Listed below are the minimum direct gaps of 12 crystals that contain antimony, as calculated using mBJ and the VASP code. All structures used here were relaxed beforehand with PBE. The mean atomic mass was obtained from the formula and not from the calculations.

```
crystal    structure  minimum direct gap (eV)  mean atomic mass (u)
RuSbAs        Pmn2_1                     0.59                    99
AlGaInSb3         Cm                     0.43                    96
Al3GaSb4         R3m                     1.08                    80
Ga4SbAs3        Amm2                     0.39                    78
K2AgSb          Cmcm                     2.05                    77
Zr2Co2SbP        R3m                     1.08                    76
AlGaSbAs        Pmm2                     0.96                    73
PbBiSbO6        P312                     2.09                    70
TaSbO5          C2/m                     2.99                    55
Al4SbAs2P      P-42m                     1.32                    51
Al4GaSbP4         Cm                     1.31                    42
B4SbAsP2         R3m                     2.07                    38
```

Of all entries, TaSbO5 shows the largest minimum direct gap, 2.99 eV, and Ga4SbAs3 the smallest, 0.39 eV. In general, a larger minimum direct gap is accompanied by a lower mean atomic mass. One departure from the trend involves PbBiSbO6 and Al4GaSbP4: PbBiSbO6 has the larger minimum direct gap of the two (2.09 eV versus 1.31 eV) but the higher mean atomic mass (70 u versus 42 u). Another departure concerns RuSbAs, whose minimum direct gap of 0.59 eV exceeds the 0.39 eV of Ga4SbAs3, while its mean atomic mass of 99 u is higher than the 78 u obtained for Ga4SbAs3.